**Calculated net spin moments per atom of crystals that contain vanadium**

This report covers 7 crystals that contain vanadium. Their net spin moments per atom were obtained from optB88-vdW calculations carried out in SIESTA and are given in the following table. All calculations start from structures that had previously been relaxed with r2SCAN. The column for mean atomic mass requires no calculation, since it is determined by the formula.

| crystal | structure | net moment per atom (μB) | mean atomic mass (u) |
|---|---|---|---|
| LiV2O5 | Pnma | 0.12 | 23.6 |
| V2O3 | R-3c | 0.77 | 30.0 |
| Ti2NbVO8 | Cmm2 | 0.17 | 30.6 |
| HfTi2VO8 | P-4m2 | 0.08 | 37.8 |
| Zr2NbVO8 | Cmm2 | 0.17 | 37.9 |
| HfVMo2O8 | P-4m2 | 0.14 | 45.8 |
| Hf2NbVO8 | Cmm2 | 0.17 | 52.4 |

At the upper end of the range, V2O3 reaches a net spin moment per atom of 0.77 μB. At the lower end stands HfTi2VO8, with 0.08 μB. No clear relation between net spin moment per atom and mean atomic mass is apparent in this table. It remains outside the scope of such calculations to show whether all these crystals can be made, and some are known only on paper.